# Calculated Debye temperature, Poisson's ratio, longitudinal speed of sound and shear modulus of crystals that contain mercury

The following table holds calculated Debye temperature, Poisson's ratio, longitudinal speed of sound and shear modulus for 12 crystals that contain mercury. We run all calculations with PBEsol in Quantum ESPRESSO.

```
crystal      structure  elastic Debye temperature (K)  Poisson's ratio  longitudinal speed of sound (km/s)  shear modulus (GPa)
KHgTe             C2/m                            110             0.36                               2.264                 6.69
HgTe            P3_121                            138             0.29                               2.366                15.17
HgSe          wurtzite                            144             0.38                               2.947                13.81
ZnHgTeSe          Pmm2                            178             0.34                               3.301                18.16
Ca3Cd2Hg         P-3m1                            221             0.25                               3.454                22.69
ZnHg3S4          P-43m                            192             0.37                               3.586                18.85
AlCuHg2Se4         I-4                            199             0.35                               3.607                20.22
ZnCdHgS3          P3m1                            220             0.36                               3.999                19.84
Cd2HgF6          P-3m1                            263             0.39                               4.351                25.61
NiCu2Hg         P4/mmm                            312             0.34                               4.424                59.18
Ti3Hg       Cu3Au type                            329             0.32                               4.875                54.08
Be2HgS3           P3m1                            355             0.29                               5.078                38.36
```

The table shows a tendency for Debye temperature and shear modulus to rise together. Compare Be2HgS3 with NiCu2Hg: Be2HgS3 has the higher Debye temperature, 355 K against 312 K, while its shear modulus of 38.36 GPa is lower than the 59.18 GPa of NiCu2Hg. For shear modulus, the values run between 6.69 GPa for KHgTe and 59.18 GPa for NiCu2Hg. The 3 crystals that contain tellurium have a mean shear modulus of 13.34 GPa, the others one of 30.29 GPa.